Young's modulus, bulk modulus and mean nearest-neighbour distance of crystals of four elements

The table collects PET-OMat-S results from UPET for the Young's modulus, bulk modulus and mean nearest-neighbour distance of 14 crystals of four elements.

| crystal | structure | Young's modulus (GPa) | bulk modulus (GPa) | mean nearest-neighbour distance (Å) |
|---|---|---|---|---|
| TiTaNbN3 | P-62c | 393.6 | 271.6 | 2.0975 |
| MnFe3Co2Ni6 | Pm | 191.0 | 169.8 | 2.4729 |
| YScIn2N4 | Fmmm | 229.2 | 159.6 | 2.3224 |
| LiFe6SiGe3 | R3m | 161.0 | 130.7 | 2.4397 |
| NaMgGa2Ge2 | P3m1 | 26.2 | 45.3 | 2.7670 |
| CoPtSiGe | Pmn2_1 | 178.3 | 164.6 | 2.3704 |
| Al8CoCu2Rh | P422 | 41.2 | 97.3 | 2.4978 |
| TaVTe5Se3 | P1 | 53.1 | 38.0 | 2.7265 |
| Ni5Pt3Si7Ge | Pm | 164.4 | 163.1 | 2.3477 |
| RbMg4ScAs4 | P2/m | 76.2 | 47.1 | 2.7121 |
| MnCrCd2Pt2 | Cm | 44.7 | 107.7 | 2.7240 |
| VCrCd2Pt2 | R3m | 35.5 | 103.8 | 2.6041 |
| CaHfNi4Si4 | C2/m | 164.5 | 140.6 | 2.4004 |
| MnCoNi3Pt3 | Pmmm | 232.9 | 174.0 | 2.5890 |

The bulk modulus and the mean nearest-neighbour distance run in opposite directions, with a higher bulk modulus generally going with a smaller mean nearest-neighbour distance. Compared with YScIn2N4, MnCoNi3Pt3 has a higher bulk modulus (174.0 GPa against 159.6 GPa) but a larger mean nearest-neighbour distance (2.5890 Å against 2.3224 Å), contrary to the trend. The mean nearest-neighbour distance ranges from 2.0975 Å for TiTaNbN3 to 2.7670 Å for NaMgGa2Ge2.